The density and volume per atom of crystals that contain indium from calculation

This table holds calculated density and volume per atom for 9 crystals that contain indium. The calculations used PBEsol and were run in SIESTA 5.4.2. Unlike the other columns, the mean atomic mass follows from the formula alone and needs no calculation.

```
crystal       structure  density (g/cm³)  volume per atom (Å³)  mean atomic mass (u)
In3Au2Pd2Sn        Amm2             11.4                19.495                133.74
In5Ag            P4/mmm              7.9                23.947                113.66
TaInNi2         Heusler             12.1                14.162                103.29
InCuPd2          P4/mmm             10.8                15.096                 97.80
InAgTeS      I2_12_12_1              5.6                28.474                 95.59
Ga3In3As5P           P1              5.2                25.364                 79.93
InS              I4/mmm              4.2                29.032                 73.44
AlGa2InAsP3        Imm2              4.1                22.522                 56.14
Mg6InCd           P-6m2              3.6                21.578                 46.63
```

The density is highest for TaInNi2 (12.1 g/cm³) and lowest for Mg6InCd (3.6 g/cm³). Crystals with a higher mean atomic mass mostly have a higher density as well. The tendency does not hold for In3Au2Pd2Sn and TaInNi2. With 133.74 u against 103.29 u, In3Au2Pd2Sn has the higher mean atomic mass, but its density, 11.4 g/cm³, is lower than that of TaInNi2, 12.1 g/cm³. In3Au2Pd2Sn is the less dense of the two even though its atoms are heavier. They take up more room, 19.495 Å³ per atom against 14.162 Å³ for TaInNi2, and this is what decides it.